This table covers 10 crystals of space group P-3m1 that contain nitrogen. It gives their formation energy, density and volume per atom, calculated with PBEsol. The program was VASP 6.6.1. The mass column needs no calculation. The formula fixes it.

| crystal | formation energy (eV/atom) | mean atomic mass (u) | density (g/cm³) | volume per atom (Å³) |
|---|---|---|---|---|
| WMo2N3 | -0.5624 | 70 | 11.73 | 9.856 |
| Li2MnN2 | -0.5398 | 19 | 3.91 | 8.224 |
| Mg2CdN2 | -0.3284 | 38 | 4.98 | 12.604 |
| Zr3HfN4 | -1.9315 | 64 | 9.03 | 11.684 |
| Sc5AlN6 | -1.9380 | 28 | 4.34 | 10.712 |
| Hf2TeN2 | -1.5838 | 103 | 10.69 | 15.927 |
| TiVMo6N8 | -0.8574 | 49 | 8.51 | 9.594 |
| InAlN2 | -0.5144 | 42 | 5.62 | 12.540 |
| ZrNb3C2N2 | -1.0703 | 53 | 7.94 | 11.032 |
| Hf4In2CN | -0.9850 | 121 | 12.00 | 16.778 |

The highest density belongs to Hf4In2CN, at 12.00 g/cm³. The lowest density belongs to Li2MnN2, at 3.91 g/cm³. There is a positive tendency. Where the mean atomic mass is higher, the density is mostly higher too. An exception: Hf2TeN2 has a higher mean atomic mass than WMo2N3 (103 u against 70 u). Its density is lower all the same (10.69 g/cm³ against 11.73 g/cm³). Hf2TeN2 is less dense than WMo2N3 because its atoms take up more room. The volumes per atom are 15.927 Å³ and 9.856 Å³. This more than offsets the heavier atoms of Hf2TeN2. Of the crystals listed, 3 contain hafnium. Mean density: 10.57 g/cm³. Mean for the remainder: 6.72 g/cm³.